# Calculated formation energy, volume per atom and density of crystals that contain tin

We calculate the formation energy, volume per atom and density of 16 crystals that contain tin with r2SCAN, using the unnamed code, and collect the values in the table below.

| crystal | structure | formation energy (eV/atom) | volume per atom (Å³) | density (g/cm³) |
|---|---|---|---|---|
| Ti5SnC6 | C2/m | -0.52 | 10.67 | 5.581 |
| ZnSnO3 | R-3 | -1.72 | 11.40 | 6.762 |
| Si2SnN4 | Pm | -0.60 | 12.05 | 4.545 |
| NiCuPdSn | Pmmm | -0.19 | 14.18 | 10.172 |
| Ba2SnPbO6 | P4/mmm | -2.17 | 14.94 | 7.740 |
| V6SnPb | Pm-3 | 0.03 | 15.28 | 8.580 |
| Nb2Si3Sn2C3 | R3m | 0.36 | 15.56 | 5.801 |
| Si3SnC2 | P3m1 | 0.53 | 15.79 | 3.978 |
| AgPd2Sn | P4/mmm | -0.32 | 16.88 | 10.808 |
| WGeSn | C2/m | 0.34 | 17.30 | 12.007 |
| SnSiO4 | C2/m | -2.17 | 18.77 | 3.108 |
| CoCu2Ag3Sn6 | P-3m1 | 0.10 | 20.37 | 8.302 |
| ZnCu2SnSe3S | Cm | -0.50 | 22.23 | 5.417 |
| Cd2SnSe3 | P-3m1 | -0.58 | 24.37 | 6.591 |
| CaSn3Se2S2 | P4/mmm | -0.89 | 25.68 | 4.997 |
| Ge3Sn | Pmn2_1 | 0.05 | 25.71 | 5.434 |

Ge3Sn has the largest volume per atom in the table, 25.71 Å³, and Ti5SnC6 has the smallest, 10.67 Å³. Across the table, the volume per atom gives no clear indication of the density. Density depends only on the mean atomic mass and the volume per atom. In units of u and Å³, the density in g/cm³ is 1.6605 times mass over volume.